Computed elastic constant C13 and volume per atom for crystals that contain indium

Using the unnamed code, I obtained the elastic constant C13 and volume per atom of 6 crystals that contain indium at the r2SCAN+SOC level. These calculated values are listed in the table.

<table>
<tr><th>crystal</th><th>C13 (GPa)</th><th>volume per atom (Å³)</th></tr>
<tr><td>Y2InPb5 (I4/mmm)</td><td>49</td><td>27.93</td></tr>
<tr><td>AlIn2Sb3 (P-3m1)</td><td>50</td><td>26.65</td></tr>
<tr><td>Y2Al5In (I4/mmm)</td><td>33</td><td>20.01</td></tr>
<tr><td>In4SbAsP2 (R3m)</td><td>32</td><td>28.66</td></tr>
<tr><td>GaInSbAs (R3m)</td><td>27</td><td>28.67</td></tr>
<tr><td>GaInBiAs (R3m)</td><td>27</td><td>30.28</td></tr>
</table>

Averaged over the 3 crystals that contain arsenic, the elastic constant C13 is 29 GPa. For the other crystals the mean is 44 GPa. I observe a general tendency for the volume per atom to be smaller in crystals whose elastic constant C13 is higher, with some exceptions. An exception is Y2InPb5: its elastic constant C13 of 49 GPa is higher than that of Y2Al5In (33 GPa), but its volume per atom is larger, 27.93 Å³ compared with 20.01 Å³.